Calculated Poisson's ratio and basal-plane phonon-limited hole mobility at 300 K of crystals that contain carbon

Listed below are 8 crystals that contain carbon with their Poisson's ratio and basal-plane phonon-limited hole mobility at 300 K. The values were calculated in Quantum ESPRESSO 7.5 at the PBEsol level. For the mobility, the bands were fitted to HSE06 in VASP, and the electron–phonon couplings come from a GGA in Quantum ESPRESSO.

| crystal | Poisson's ratio | basal-plane phonon-limited hole mobility at 300 K (cm²/(V s)) |
|---|---|---|
| MgB2C2 (P-3m1) | 0.188 | 40.76 |
| MgAl2C2 (P-3m1) | 0.221 | 21.23 |
| Sc4C3 (R-3m) | 0.348 | 80.41 |
| SiC (P3m1) | 0.173 | 173.56 |
| SiC (wurtzite) | 0.174 | 140.01 |
| SiC (P-6m2) | 0.188 | 372.74 |
| TiSi3C4 (P-4m2) | 0.301 | 246.78 |
| LiBC (P6_3/mmc) | 0.163 | 107.06 |

The highest basal-plane phonon-limited hole mobility at 300 K in the table, 372.74 cm²/(V s), was found for SiC (P-6m2). The lowest, 21.23 cm²/(V s), was found for MgAl2C2. No clear relation between the basal-plane phonon-limited hole mobility at 300 K and the Poisson's ratio was seen in this table. A mean basal-plane phonon-limited hole mobility at 300 K of 233.27 cm²/(V s) was found for the 4 crystals that contain silicon, compared with 62.37 cm²/(V s) for the remaining ones.